# Comparing volume per atom and density of states near the Fermi level in crystals of space group Cm

The table below collects the volume per atom and density of states near the Fermi level for 9 crystals of space group Cm, computed with LDA in SIESTA. Mean atomic mass is different: there is no calculation behind it, just the chemical formula.

| crystal | volume per atom (Å³) | DOS within 0.2 eV of the Fermi level (states/eV per atom) | mean atomic mass (u) |
|---|---|---|---|
| W3Si4Ge2 | 13.68 | 0.132 | 89.90 |
| Ta2NbN3 | 10.47 | 0.065 | 82.80 |
| PdPt3Te4 | 22.12 | 0.510 | 150.26 |
| Si3Ge2PbC2 | 17.66 | 0.266 | 57.59 |
| Pt2Se3S | 18.85 | 0.210 | 109.86 |
| Al4AsN3 | 12.79 | 0.052 | 28.11 |
| NbWI2N2 | 17.80 | 0.357 | 93.09 |
| Si3Ge2SnC2 | 15.78 | 0.239 | 46.53 |
| NbWN2Cl2 | 14.53 | 0.296 | 62.61 |

If we look down the volume per atom column, PdPt3Te4 has the largest volume per atom, 22.12 Å³, while Ta2NbN3 has the smallest volume per atom, 10.47 Å³. Most of the time, the crystal with the higher density of states near the Fermi level is also the one with the larger volume per atom. One exception is NbWN2Cl2 against Pt2Se3S: NbWN2Cl2 has the higher density of states near the Fermi level (0.296 states/eV per atom against 0.210 states/eV per atom), yet its volume per atom is smaller, 14.53 Å³ against 18.85 Å³. Averaging the volume per atom over the 4 crystals that contain nitrogen gives 13.90 Å³. Over the others it gives 17.62 Å³.